# Crystals that contain sulfur: band gap and bulk modulus

For 9 crystals that contain sulfur, we calculated the band gap and bulk modulus with PBE, running VASP. Here is what came out. The mean atomic mass in the table follows from the formula alone, so no calculation was needed for it.

| crystal | structure | mean atomic mass (u) | band gap (eV) | bulk modulus (GPa) |
|---|---|---|---|---|
| Al6Cd4SO12 | I-43m | 36.3 | 2.71 | 97.52 |
| LaYS3 | P3m1 | 64.8 | 2.15 | 61.37 |
| NbCu3Se3S | R3m | 69.1 | 1.40 | 35.47 |
| Mg3HgS4 | P3m1 | 50.2 | 1.27 | 54.13 |
| Zn4CdTe2S3 | R3m | 72.5 | 0.33 | 52.48 |
| Lu2SeS | P4/mmm | 115.2 | 0.00 | 93.74 |
| MgSnS2 | P4/mmm | 51.8 | 0.00 | 59.91 |
| Hg4Te3S | P-4m2 | 152.2 | 0.00 | 37.11 |
| Hg3SI | Pm-3m | 152.1 | 0.00 | 27.18 |

Where the mean atomic mass is higher, the band gap is usually smaller. Compare Zn4CdTe2S3 with MgSnS2. The mean atomic mass is higher for Zn4CdTe2S3 (72.5 u against 51.8 u), but the band gap of Zn4CdTe2S3 is larger (0.33 eV against 0.00 eV). The same happens with LaYS3 and Mg3HgS4. At 64.8 u, LaYS3 has the higher mean atomic mass (50.2 u for Mg3HgS4), and still its band gap of 2.15 eV is larger than the 1.27 eV found for Mg3HgS4.